**Table of elastic constant C11, elastic constant C12 and Young's modulus: crystals of space group P4/mmm that contain ruthenium**

The table lists elastic constant C11, elastic constant C12 and Young's modulus for 8 crystals of space group P4/mmm that contain ruthenium. All values were calculated with PBEsol in the unnamed code.

```
crystal      C11 (GPa)  C12 (GPa)  Young's modulus (GPa)
Ba2RuPbO6       224.61       57.2                    168
Al6Cu3PtRu2     230.40      129.2                    188
NbRu            331.11      223.3                    161
SrCaRu2O6       332.60      130.1                    192
ZnNiRu2         333.86      208.5                    156
TiNb2Ru3        358.81      172.6                    208
Ti2TaNbRu4      360.55      177.4                    207
TiTa2Ru3        403.55      168.0                    243
```

TiTa2Ru3 has the highest Young's modulus in the table, 243 GPa. ZnNiRu2 has the lowest, 156 GPa. Sorting by Young's modulus brings out a trend. A higher Young's modulus generally means a higher elastic constant C11. Al6Cu3PtRu2 and ZnNiRu2 go against this. Al6Cu3PtRu2 has the higher Young's modulus (188 GPa against 156 GPa), yet its elastic constant C11 is lower: 230.40 GPa against 333.86 GPa. Mean Young's modulus: 219 GPa for the 3 crystals that contain titanium, 173 GPa for the others.